**A comparison of shear modulus and band gap in crystals with the zinc-blende structure**

The table below lists the shear modulus and band gap of 8 crystals with the zinc-blende structure, calculated with r2SCAN in the unnamed code.

\begin{tabular}{lrr}
\hline
crystal & shear modulus (GPa) & band gap (eV) \\
\hline
TiC & 46.54 & 0.70 \\
ZrC & 41.17 & 0.73 \\
CuS & 17.85 & 0.00 \\
CuSe & 11.96 & 0.00 \\
CuTe & 8.21 & 0.00 \\
MgO & 50.78 & 4.34 \\
CuO & 18.43 & 0.00 \\
SiGe & 63.85 & 0.77 \\
\hline
\end{tabular}

The 4 crystals that contain copper have a mean band gap of 0.00 eV, compared with 1.64 eV for the remaining ones. Crystals with a higher shear modulus tend to have a larger band gap as well, although the trend is not without exceptions. An exception is TiC. Its shear modulus (46.54 GPa) is higher than that of ZrC (41.17 GPa), yet its band gap, 0.70 eV, is smaller than the 0.73 eV of ZrC.